**Computed maximum zone-centre phonon frequency without LO shift, minimum optical phonon frequency, formation energy and mean nearest-neighbour distance of selected crystals that contain aluminium**

Values of maximum zone-centre phonon frequency without LO shift, minimum optical phonon frequency, formation energy and mean nearest-neighbour distance were computed with MACE-MPA-0 in MACE 0.3.16 for 8 crystals that contain aluminium. They are listed below.

| crystal | max. phonon at Γ, no LO shift (cm⁻¹) | min. optical phonon at Γ (cm⁻¹) | formation energy (eV/atom) | mean nearest-neighbour distance (Å) |
|---|---|---|---|---|
| YScAl2O6 (I-42m) | 794.52 | -249.19 | -3.32 | 1.953 |
| Al2PtRh (P4/mmm) | 338.04 | 78.51 | -1.01 | 2.626 |
| Al4InBN6 (Cm) | 870.61 | -351.93 | -0.96 | 1.809 |
| TiAlNiRu (P4mm) | 346.78 | 150.48 | -0.65 | 2.573 |
| AlAuS2 (C2/m) | 374.25 | -36.45 | -0.47 | 2.457 |
| SrAlGe (P-6m2) | 305.76 | -30.21 | -0.47 | 2.817 |
| Al2Co (P2/m) | 405.26 | 105.44 | -0.34 | 2.470 |
| Al5CoW2 (P4/mmm) | 347.85 | -65.84 | -0.10 | 2.630 |

The mean nearest-neighbour distance is largest for SrAlGe (2.817 Å) and smallest for Al4InBN6 (1.809 Å). For most crystals in the table, a larger mean nearest-neighbour distance corresponds to a lower maximum zone-centre phonon frequency without LO shift. This does not hold for Al2Co and AlAuS2: Al2Co has the larger mean nearest-neighbour distance of the two, 2.470 Å compared with 2.457 Å, while its maximum zone-centre phonon frequency without LO shift of 405.26 cm⁻¹ is higher than the 374.25 cm⁻¹ of AlAuS2.

A negative number in the column of phonon frequencies stands for an imaginary frequency. Such a frequency means that this form of the structure is not stable.